# Maximum zone-centre phonon frequency without LO shift, Debye temperature and minimum optical phonon frequency of crystals that contain platinum

The table below lists the maximum zone-centre phonon frequency without LO shift, Debye temperature and minimum optical phonon frequency of 12 crystals that contain platinum, calculated with PET-OMat-S in UPET.

```
crystal	structure	max. phonon at Γ, no LO shift (cm⁻¹)	elastic Debye temperature (K)	min. optical phonon at Γ (cm⁻¹)
Pt5Ir4	I4/mmm	164.51	293	94
TaAlPt	half-Heusler	284.49	300	180
FePtSiGe	P2_1	398.04	301	60
PtSi	Pnma	407.47	303	-36
Al2Cu2Pt	C2/m	308.95	318	97
Al2CoPt	Pmc2_1	348.54	332	71
Al7Pt	Fm-3m	361.73	340	44
FeCo2Pt3	C2/m	228.43	343	84
Pt2WMo	P4/mmm	206.61	369	88
MnFe6CoPt2	P4mm	285.53	372	57
NiPtRu2	Cmmm	231.24	420	66
Ti2NiPtSi2	Pmn2_1	423.01	459	92
```

No clear trend linked the Debye temperature to the minimum optical phonon frequency in this set of crystals. At the top of the range for Debye temperature was Ti2NiPtSi2 with 459 K. At the bottom was Pt5Ir4 with 293 K. A similar Debye temperature did not mean a similar minimum optical phonon frequency: TaAlPt had 300 K and 180 cm⁻¹, FePtSiGe had 301 K and 60 cm⁻¹.

We recorded imaginary phonon frequencies as negative numbers in the table. Any such value indicated that the structure was not stable as it stood.